**A table of band gap, electron affinity and ionisation energy for films with (010) faces that contain oxygen**

The 8 films with (010) faces that contain oxygen in the following table are characterised by their band gap, electron affinity and ionisation energy, each value being the result of a calculation with PBE0@PBE in GPAW. All structures had first been relaxed with r2SCAN, and the present calculations were carried out on these relaxed structures.

| crystal | crystal structure | film | band gap (eV) | electron affinity (eV) | ionisation energy (eV) |
|---|---|---|---|---|---|
| LaTaO4(010) | P2/c | 17.0 Å | 6.714 | 1.57 | 8.28 |
| Al2SiGeO7(010) | Cm | 7.8 Å | 5.552 | 3.54 | 9.10 |
| Li5AlO4(010) | Pmmn | 9.6 Å | 5.349 | 1.16 | 6.51 |
| Y2O3(010) | Pccn | 6.1 Å | 5.059 | 2.25 | 7.31 |
| NaNO2(010) | Imm2 | 13.6 Å | 4.635 | 3.32 | 7.95 |
| SnSiO4(010) | Cmmm | 9.7 Å | 3.929 | 4.75 | 8.68 |
| Nb2O5(010) | Pmmn | 19.3 Å | 3.887 | 3.51 | 7.40 |
| In2O3(010) | Pbcn | 8.3 Å | 2.364 | 5.63 | 8.00 |

The band gap broadly moves against the electron affinity, so that crystals whose electron affinity is larger tend to have a band gap that is smaller. A departure from this tendency is seen for Al2SiGeO7(010) and Y2O3(010). Of the two, Al2SiGeO7(010) has the larger electron affinity, 3.54 eV compared with 2.25 eV, whereas its band gap, 5.552 eV, is larger than the 5.059 eV of Y2O3(010). Of the crystals listed, LaTaO4(010) has the largest band gap, 6.714 eV, and In2O3(010) the smallest, at 2.364 eV.